## Lattice parameter c and band gap of crystals of space group Pca2_1

For 16 crystals of space group Pca2_1, lattice parameter c and band gap were computed at the PBEsol level with VASP, as listed below. The column of mean atomic mass was taken from the formulas, not computed.

<table>
<tr><th>crystal</th><th>c (Å)</th><th>mean atomic mass (u)</th><th>band gap (eV)</th></tr>
<tr><td>PdPtS4</td><td>5.86</td><td>71.62</td><td>0.00</td></tr>
<tr><td>PdPtTe4</td><td>6.57</td><td>135.32</td><td>0.00</td></tr>
<tr><td>PdTeSe</td><td>6.37</td><td>104.33</td><td>0.00</td></tr>
<tr><td>CuSnO3</td><td>5.25</td><td>46.05</td><td>0.00</td></tr>
<tr><td>CdSnO3</td><td>5.50</td><td>55.82</td><td>0.00</td></tr>
<tr><td>PdPtSe4</td><td>6.14</td><td>102.90</td><td>0.00</td></tr>
<tr><td>IrSbTe</td><td>6.40</td><td>147.19</td><td>0.45</td></tr>
<tr><td>ZrSe2</td><td>6.38</td><td>83.06</td><td>0.46</td></tr>
<tr><td>ZrS2</td><td>6.08</td><td>51.78</td><td>0.82</td></tr>
<tr><td>InAlN2</td><td>5.28</td><td>42.45</td><td>1.54</td></tr>
<tr><td>MgSnO3</td><td>5.36</td><td>38.20</td><td>1.72</td></tr>
<tr><td>MgZnSe2</td><td>6.65</td><td>61.91</td><td>1.91</td></tr>
<tr><td>ZrHfO4</td><td>5.05</td><td>55.62</td><td>4.01</td></tr>
<tr><td>AlBN2</td><td>4.41</td><td>16.45</td><td>4.31</td></tr>
<tr><td>HfO2</td><td>5.02</td><td>70.16</td><td>4.33</td></tr>
<tr><td>BeSiN2</td><td>4.68</td><td>16.28</td><td>4.37</td></tr>
</table>

Where the mean atomic mass is higher, the lattice parameter c is usually larger too. Counterexample: PdTeSe, mean atomic mass 104.33 u, lattice parameter c 6.37 Å, against MgZnSe2, mean atomic mass 61.91 u, lattice parameter c 6.65 Å. The mean atomic mass is higher for PdTeSe, the lattice parameter c smaller.

Another case is HfO2 against ZrS2. The mean atomic mass is 70.16 u for HfO2 and 51.78 u for ZrS2, so HfO2 has the higher mean atomic mass. Its lattice parameter c, however, is smaller, at 5.02 Å compared with 6.08 Å for ZrS2. For the remaining entries the mean lattice parameter c is 5.89 Å, against 4.79 Å for the 3 that contain nitrogen. Lattice parameter c down the group, one element varied: PdPtS4 5.86 Å, PdPtSe4 6.14 Å, PdPtTe4 6.57 Å. Each step is an increase.